The following table gives the defect formation energy and density of states near the Fermi level of 14 point defects in crystals that contain tantalum, as calculated in VASP 6.6.1 with PBE.

<table>
<tr><th>crystal</th><th>crystal structure</th><th>defect</th><th>defect formation energy (eV)</th><th>DOS within 0.4 eV of the Fermi level (states/eV per atom)</th></tr>
<tr><td>Ti2Ta2NbC5</td><td>Cm</td><td>Ti-on-Ta antisite (site 1 of 2), cell of 30 atoms</td><td>-0.5</td><td>0.31</td></tr>
<tr><td>TaNbN2</td><td>Cm</td><td>Ta-on-Nb antisite (site 2 of 2), cell of 24 atoms</td><td>0.0</td><td>0.08</td></tr>
<tr><td>TiTaC2</td><td>P4/mmm</td><td>Ta-on-Ti antisite, cell of 32 atoms</td><td>0.6</td><td>0.30</td></tr>
<tr><td>TaNbAl6</td><td>P4/mmm</td><td>Al vacancy (next to 8 Al, 2 Nb and 2 Ta), cell of 31 atoms</td><td>2.6</td><td>0.32</td></tr>
<tr><td>Ta3NbC4</td><td>P4/mmm</td><td>Ta vacancy (site 2 of 2), cell of 31 atoms</td><td>4.2</td><td>0.31</td></tr>
<tr><td>TaC</td><td>P6_3/mmc</td><td>C vacancy, cell of 31 atoms</td><td>1.6</td><td>0.39</td></tr>
<tr><td>Ta3Al5</td><td>Pmmm</td><td>Al vacancy (site 2 of 4), cell of 31 atoms</td><td>1.5</td><td>0.48</td></tr>
<tr><td>Ta7Nb</td><td>Im-3m</td><td>Ta-on-Nb antisite, cell of 32 atoms</td><td>0.0</td><td>1.30</td></tr>
<tr><td>TaWC2</td><td>Pmm2</td><td>Ta vacancy, cell of 31 atoms</td><td>4.9</td><td>0.46</td></tr>
<tr><td>TaW2MoN4</td><td>P3m1</td><td>W-on-Mo antisite, cell of 32 atoms</td><td>0.3</td><td>0.34</td></tr>
<tr><td>TaW2N3</td><td>P-6m2</td><td>H interstitial, cell of 25 atoms</td><td>1.7</td><td>0.46</td></tr>
<tr><td>TaSiC2</td><td>P6_3mc</td><td>Si-on-C antisite (3-fold site), cell of 32 atoms</td><td>1.7</td><td>0.35</td></tr>
<tr><td>TaMo2N3</td><td>Pmm2</td><td>Mo-on-Ta antisite, cell of 24 atoms</td><td>1.6</td><td>0.47</td></tr>
<tr><td>TaMoN</td><td>P4/nmm</td><td>B interstitial, cell of 25 atoms</td><td>2.0</td><td>0.32</td></tr>
</table>

In this table, the density of states near the Fermi level and the defect formation energy show no clear relation to each other.

The defects are neutral, and their energies are given for atoms exchanged with the pure elements.